Iron-doped crystals: density of states near the Fermi level, maximum atomic spin moment and change in volume per atom

The table below lists the calculated density of states near the Fermi level, maximum atomic spin moment and change in volume per atom of 14 iron-doped crystals, obtained with PBEsol in the unnamed code.

```json
[
  {"crystal": "TaNi5", "crystal structure": "F-43m", "defect": "Fe-doped, cell of 24 atoms", "DOS within 0.4 eV of the Fermi level (states/eV per atom)": 0.94, "max. spin moment of an atom (μB)": 2.6, "change in volume (%)": 0.5},
  {"crystal": "Al3NiCuPt", "crystal structure": "R3m", "defect": "Fe-doped, cell of 24 atoms", "DOS within 0.4 eV of the Fermi level (states/eV per atom)": 0.55, "max. spin moment of an atom (μB)": 2.7, "change in volume (%)": 0.5},
  {"crystal": "MgCo3O4", "crystal structure": "P2/m", "defect": "Fe-doped, cell of 32 atoms", "DOS within 0.4 eV of the Fermi level (states/eV per atom)": 0.68, "max. spin moment of an atom (μB)": 3.3, "change in volume (%)": 0.5},
  {"crystal": "Co3Si", "crystal structure": "P6_3/mmc", "defect": "Fe-doped, cell of 24 atoms", "DOS within 0.4 eV of the Fermi level (states/eV per atom)": 1.30, "max. spin moment of an atom (μB)": 1.8, "change in volume (%)": 0.4},
  {"crystal": "TiCrC2", "crystal structure": "R-3m", "defect": "Fe-doped, cell of 28 atoms", "DOS within 0.4 eV of the Fermi level (states/eV per atom)": 0.54, "max. spin moment of an atom (μB)": 1.4, "change in volume (%)": 0.0},
  {"crystal": "HfCo2Sn", "crystal structure": "Heusler", "defect": "Fe-doped, cell of 32 atoms", "DOS within 0.4 eV of the Fermi level (states/eV per atom)": 0.53, "max. spin moment of an atom (μB)": 1.2, "change in volume (%)": -0.1},
  {"crystal": "NbAlCo2", "crystal structure": "Heusler", "defect": "Fe-doped, cell of 32 atoms", "DOS within 0.4 eV of the Fermi level (states/eV per atom)": 0.53, "max. spin moment of an atom (μB)": 1.0, "change in volume (%)": -0.1},
  {"crystal": "MnPdGe", "crystal structure": "P-62m", "defect": "Fe-doped, cell of 27 atoms", "DOS within 0.4 eV of the Fermi level (states/eV per atom)": 0.48, "max. spin moment of an atom (μB)": 3.3, "change in volume (%)": -0.5},
  {"crystal": "MnNi", "crystal structure": "CsCl type", "defect": "Fe-doped, cell of 32 atoms", "DOS within 0.4 eV of the Fermi level (states/eV per atom)": 0.87, "max. spin moment of an atom (μB)": 3.4, "change in volume (%)": -0.5},
  {"crystal": "HgPt5P", "crystal structure": "P4/mmm", "defect": "Fe-doped, cell of 28 atoms", "DOS within 0.4 eV of the Fermi level (states/eV per atom)": 0.49, "max. spin moment of an atom (μB)": 3.1, "change in volume (%)": -0.5},
  {"crystal": "TiAl6W", "crystal structure": "P4/mmm", "defect": "Fe-doped, cell of 32 atoms", "DOS within 0.4 eV of the Fermi level (states/eV per atom)": 0.33, "max. spin moment of an atom (μB)": 1.8, "change in volume (%)": -0.7},
  {"crystal": "W", "crystal structure": "bcc", "defect": "Fe-doped, cell of 32 atoms", "DOS within 0.4 eV of the Fermi level (states/eV per atom)": 0.50, "max. spin moment of an atom (μB)": 2.2, "change in volume (%)": -0.7},
  {"crystal": "Ti", "crystal structure": "hcp", "defect": "Fe-doped, cell of 36 atoms", "DOS within 0.4 eV of the Fermi level (states/eV per atom)": 1.33, "max. spin moment of an atom (μB)": 2.3, "change in volume (%)": -1.1},
  {"crystal": "AuSn", "crystal structure": "NiAs type", "defect": "Fe-doped, cell of 32 atoms", "DOS within 0.4 eV of the Fermi level (states/eV per atom)": 0.39, "max. spin moment of an atom (μB)": 2.1, "change in volume (%)": -1.9}
]
```

If the crystals are sorted by density of states near the Fermi level, the maximum atomic spin moment column does not follow in any clear way.